Crystals of space group R3m: calculated volume per atom, minimum optical phonon frequency and elastic constant C12

For 7 crystals of space group R3m, we calculated the volume per atom, minimum optical phonon frequency and elastic constant C12 with PET-OMat-S+D3(BJ), using UPET, and collect the results in the following table.

| crystal | volume per atom (Å³) | min. optical phonon at Γ (cm⁻¹) | C12 (GPa) |
|---|---|---|---|
| Mg2AsI | 30.55 | 41 | 33 |
| In4Se3S | 28.48 | 15 | 19 |
| Mg2AsBr | 27.90 | 43 | 38 |
| ZnSnSe2 | 26.86 | 37 | 24 |
| GaInSe3 | 25.39 | 31 | 33 |
| Mg2AsCl | 25.32 | 62 | 44 |
| Hg2BrN | 24.15 | 16 | 53 |

Looking down the table, one sees that the volume per atom mostly runs opposite to the elastic constant C12: crystals with a higher elastic constant C12 usually have a smaller volume per atom. Mg2AsI is an exception to this trend: its elastic constant C12 is higher than that of ZnSnSe2 (33 GPa against 24 GPa), yet its volume per atom is larger (30.55 Å³ against 26.86 Å³). At the two ends of the range in elastic constant C12 are Hg2BrN, with 53 GPa, and In4Se3S, with 19 GPa.